**Table of shear modulus, elastic constant C11 and density for crystals that contain iridium**

The table holds calculated shear modulus, elastic constant C11 and density. It covers 8 crystals that contain iridium. The method is LDA, and the program is SIESTA 5.4.2.

\begin{tabular}{lrrr}
\hline
crystal & shear modulus (GPa) & C11 (GPa) & density (g/cm³) \\
\hline
Al2Ir (antifluorite) & 43.8 & 208.60 & 8.3 \\
IrSi2 (fluorite) & 24.6 & 213.30 & 9.1 \\
VIrSi (half-Heusler) & 80.9 & 306.07 & 9.9 \\
AlIr (CsCl type) & 104.3 & 348.70 & 13.9 \\
HfMnIrGe (F-43m) & 70.9 & 360.74 & 14.6 \\
IrO2 (rutile) & 107.8 & 362.60 & 12.1 \\
HfIr2 (cubic Laves) & 153.1 & 471.36 & 19.5 \\
Ir2P (antifluorite) & 109.5 & 666.05 & 16.5 \\
\hline
\end{tabular}

The shear modulus ranges from 24.6 GPa for IrSi2 to 153.1 GPa for HfIr2. A higher shear modulus tends to go with a higher elastic constant C11. Compare Al2Ir with IrSi2. The shear modulus of Al2Ir, 43.8 GPa, is higher than the 24.6 GPa of IrSi2. The elastic constant C11 of Al2Ir, 208.60 GPa, is lower than the 213.30 GPa of IrSi2. This goes against the tendency.

Volumes from LDA tend to be a little too small. As a result, densities tend to be a little too high.